A table of static permittivity, band gap, maximum zone-centre phonon frequency without LO shift and electronic permittivity for crystals of space group I4/mmm that contain oxygen

For 6 crystals of space group I4/mmm that contain oxygen I computed the static permittivity, band gap, maximum zone-centre phonon frequency without LO shift and electronic permittivity with PBE in VASP. The table gives the results.

| crystal | static relative permittivity | band gap (eV) | max. phonon at Γ, no LO shift (cm⁻¹) | electronic relative permittivity |
|---|---|---|---|---|
| Cd2SiO4 | 28.09 | 0.382 | 745.5 | 5.084 |
| Ca4As2O | 29.87 | 1.217 | 408.2 | 8.264 |
| NaAgO | 6.71 | 1.266 | 481.6 | 4.461 |
| Ca4P2O | 32.04 | 1.275 | 442.4 | 7.502 |
| BaO2 | 18.45 | 2.337 | 880.9 | 3.527 |
| Ca2SiO4 | 17.41 | 4.354 | 694.4 | 3.751 |

- At the top of the range in band gap is Ca2SiO4 with 4.354 eV, at the bottom Cd2SiO4 with 0.382 eV.
- In general, where the electronic permittivity is higher, the band gap tends to be smaller.
- Compared with Cd2SiO4, Ca4As2O has a higher electronic permittivity (8.264 against 5.084) and still a band gap that is larger (1.217 eV against 0.382 eV).

Band gaps calculated with PBE are usually smaller than measured ones.